**Band gaps of crystals that contain zirconium**

The table lists the band gaps of 11 crystals that contain zirconium, calculated with LDA in FLEUR. The structures were relaxed beforehand with r2SCAN+D3(BJ), a different method. The mean atomic mass column is derived from the formula, not computed.

```
crystal	structure	mean atomic mass (u)	band gap (eV)
ZrS2	P6_3mc	51.8	0.86
ZrSnS4	P-3m1	56.4	0.78
ZrSn2S6	C2/m	57.9	0.48
ZrSeS	P3m1	67.4	0.51
Zr2TiSe5S	Cm	73.0	0.00
ZrSn3Se4S4	P-3m1	74.3	0.53
ZrSe2	R3m	83.1	0.00
ZrSe2	fluorite	83.1	0.00
ZrSnSe4	P-3m1	87.6	0.22
Zr3Te5Se	R3	110.1	0.00
ZrSnTe4	P-3m1	120.1	0.00
```

Crystals with a larger band gap mostly have a lower mean atomic mass. Not all crystals follow this. ZrSnSe4 has a larger band gap than Zr2TiSe5S (0.22 eV against 0.00 eV) but a higher mean atomic mass (87.6 u against 73.0 u). A further exception: with 0.53 eV against 0.48 eV, ZrSn3Se4S4 has a larger band gap than ZrSn2S6, yet a higher mean atomic mass (74.3 u against 57.9 u).